Below are PBE+D3(BJ) results for 8 films with (001) faces. The calculations were run in VASP and give the electron affinity and mean nearest-neighbour distance of each crystal.

| crystal | crystal structure | film | electron affinity (eV) | mean nearest-neighbour distance (Å) |
|---|---|---|---|---|
| GeO2(001) | rutile | 5.8 Å | 6.1 | 1.83 |
| SrPb2S3(001) | – | 9 Å, Pb at the surface | 3.3 | 2.91 |
| KNa2I3(001) | – | 10 Å, Na at the surface | 2.7 | 3.30 |
| SrS(001) | – | 9 Å, Sr at the surface | 2.0 | 2.96 |
| MgO(001) | rock salt | 6.3 Å | 1.7 | 2.10 |
| KI(001) | – | 10 Å, K at the surface | 1.6 | 3.49 |
| Rb2KI3(001) | – | 10 Å, Rb at the surface | 1.4 | 3.50 |
| Cs2KI3(001) | – | 10 Å, Cs at the surface | 1.0 | 3.50 |

The electron affinity of GeO2(001) is the largest in this set, at 6.1 eV. At the other end, Cs2KI3(001) has an electron affinity of 1.0 eV. The electron affinity generally decreases with increasing mean nearest-neighbour distance. This holds for most, though not necessarily all, of the crystals. Compare KNa2I3(001) with MgO(001). The mean nearest-neighbour distance is 3.30 Å for KNa2I3(001) and 2.10 Å for MgO(001). The electron affinity, however, is 2.7 eV for KNa2I3(001) and 1.7 eV for MgO(001), so that of KNa2I3(001) is larger. Splitting the table helps here. The 4 crystals that contain potassium average 1.7 eV in electron affinity, and the rest average 3.3 eV.